Calculated formation energy and elastic constant C44 for crystals of space group F-43m that contain cadmium

This page collects 10 crystals of space group F-43m that contain cadmium together with their formation energy and elastic constant C44, which we calculated with PET-MAD-S 1.6 using UPET 0.3.1. While the other values are calculated, the mean atomic mass is read off from the composition given by the formula.

```
crystal	formation energy (eV/atom)	mean atomic mass (u)	C44 (GPa)
Na2CdSi	-0.025	47	19.7
Na2CdGe	-0.153	58	24.1
LiCdPdSn	-0.465	86	54.0
LiIn2Cd	-0.126	87	1.5
KLaCd4	-0.177	105	20.5
CaLaCd4	-0.381	105	37.4
LiCdPtSn	-0.519	108	61.0
LiCdAuSn	-0.267	109	27.6
SrLaCd4	-0.358	113	29.8
BaLaCd4	-0.332	121	19.6
```

- Of all the crystals in the table, LiCdPtSn has the highest elastic constant C44 at 61.0 GPa, while LiIn2Cd has the lowest at 1.5 GPa.
- Sorting the table by elastic constant C44 shows the formation energy mostly falling, so crystals with a higher elastic constant C44 usually have a lower formation energy.
- The tendency does not hold for Na2CdGe and BaLaCd4. Although the elastic constant C44 of Na2CdGe is higher (24.1 GPa against 19.6 GPa), its formation energy is higher than that of BaLaCd4 (-0.153 eV/atom against -0.332 eV/atom).
- A similar elastic constant C44 does not guarantee a similar formation energy, as Na2CdSi and BaLaCd4 show. Their elastic constant C44 values are 19.7 GPa and 19.6 GPa, but their formation energy values are -0.025 eV/atom and -0.332 eV/atom.